## Density and longitudinal speed of sound of crystals that contain platinum

This table covers 7 crystals that contain platinum. For each crystal it gives the density and longitudinal speed of sound. The values come from calculations with MACE-MPA-0 in MACE.

```
crystal	density (g/cm³)	longitudinal speed of sound (km/s)
Rb2PtBr6 (Fm-3m)	4.4	2.16
TiPtSiGe (Pmn2_1)	8.8	4.79
Al5Ni2Pt2Ir (Cm)	9.3	5.06
Ni12PdPt2 (C2/m)	11.0	5.48
NiPtSi (P-62m)	11.7	4.65
ScNi2Pt3 (Cmmm)	13.1	4.42
ThPt2 (cubic Laves)	17.2	3.62
```

For these crystals, knowing the density does not help to guess the longitudinal speed of sound.